This table covers 19 crystals of three elements. The volume per atom, Debye temperature and Young's modulus shown for each were calculated with PET-MAD-S 1.6, with UPET as the code.

```
crystal,volume per atom (Å³),elastic Debye temperature (K),Young's modulus (GPa)
Rb2PtI6 (Fm-3m),40.47,106,15.59
Cd2TeSe (P-4m2),32.02,164,36.75
ZnCdSe2 (P-4m2),25.63,224,56.68
Si7GeSn2 (Imm2),23.04,397,107.09
In5AgAu4 (Pm),22.07,123,32.59
Cu3AsSe4 (Pc),21.37,188,37.22
Si5GeP8 (Cc),20.90,447,91.12
CaMgS2 (P4/mmm),20.59,508,112.90
TaNbMo2 (P2/m),16.77,308,170.06
Nb2AsP (P-6m2),16.71,501,268.72
PtRhMo6 (P4/mmm),15.26,301,161.87
TaVRu2 (P4/mmm),14.63,308,169.02
Sr3V2O8 (R-3m),14.04,408,102.50
VWSi2 (Pmmm),13.37,438,230.31
Si3GeC2 (Cmc2_1),12.95,766,276.54
TaNbC2 (Fd-3m),11.22,508,327.88
Ta3WC4 (Pm-3m),10.88,482,390.15
Ga2InN3 (Immm),10.49,588,300.40
NbMo3N4 (P2/m),10.21,673,433.34
```

The Young's modulus and the Debye temperature mostly move together here. A crystal with a higher Young's modulus usually also has a higher Debye temperature. One exception is TaNbMo2 compared with Si5GeP8: TaNbMo2 has the higher Young's modulus of the two (170.06 GPa against 91.12 GPa), yet its Debye temperature is lower (308 K against 447 K). The same happens with VWSi2 and CaMgS2. The Young's modulus of VWSi2, at 230.31 GPa, is higher than the 112.90 GPa of CaMgS2, but the Debye temperature of VWSi2 is lower, at 438 K against 508 K. On average, the Debye temperature is 192 K for the 3 crystals that contain selenium and 429 K for all others.